**Band gap and bulk modulus of crystals that contain zinc**

The table holds 9 crystals that contain zinc with their band gap and bulk modulus, all calculated with LDA using GPAW 26.7.0.

| crystal | structure | band gap (eV) | bulk modulus (GPa) |
|---|---|---|---|
| TiZnCu2 | Heusler | 0.000 | 166.34 |
| CdZnS2 | P-4m2 | 1.360 | 77.25 |
| MgZnAg2 | Heusler | 0.000 | 104.84 |
| MgZnGe2O6 | R3 | 3.161 | 199.12 |
| ZrZnCu2 | Heusler | 0.000 | 154.10 |
| Na4MgZn3As4 | I-42m | 0.524 | 44.64 |
| HfZnCu2 | Heusler | 0.000 | 162.21 |
| ZnSiP2 | I-42d | 1.111 | 98.60 |
| ZnHg3Se4 | P-43m | 0.000 | 61.06 |

Of all rows, MgZnGe2O6 shows the highest bulk modulus, at 199.12 GPa. The lowest bulk modulus belongs to Na4MgZn3As4, at 44.64 GPa. The band gap does not follow the bulk modulus in any obvious way here. Averaged over the 3 crystals that contain copper, the bulk modulus is 160.88 GPa. For the rest it is 97.59 GPa.